**Volume per atom and density of crystals with the rutile structure**

The following table contains volume per atom and density for 8 crystals with the rutile structure. The values were calculated with VASP 6.6.1 at the PBEsol level. The mean atomic mass given in the table is derived from the formula, not from the calculations.

```
crystal  volume per atom (Å³)  mean atomic mass (u)  density (g/cm³)
BeH2                     5.51                     4              1.1
TiO2                    10.34                    27              4.3
CrO2                     9.29                    28              5.0
MnO2                     9.49                    29              5.1
SnO2                    12.20                    50              6.8
WS2                     17.99                    83              7.6
SnSe2                   27.45                    92              5.6
PbSe2                   30.37                   122              6.7
```

The density ranges from 1.1 g/cm³ for BeH2 to 7.6 g/cm³ for WS2. Where the density is higher, the mean atomic mass is, as a rule, higher too. Against this trend, the mean atomic mass of SnO2 (50 u) is lower than that of SnSe2 (92 u), even though the density of SnO2 (6.8 g/cm³) is higher than that of SnSe2 (5.6 g/cm³). Density is given by the mean atomic mass divided by the volume per atom. For SnSe2, the heavier atoms are more than offset by a volume per atom of 27.45 Å³, against 12.20 Å³ for SnO2, so SnSe2 is less dense than SnO2.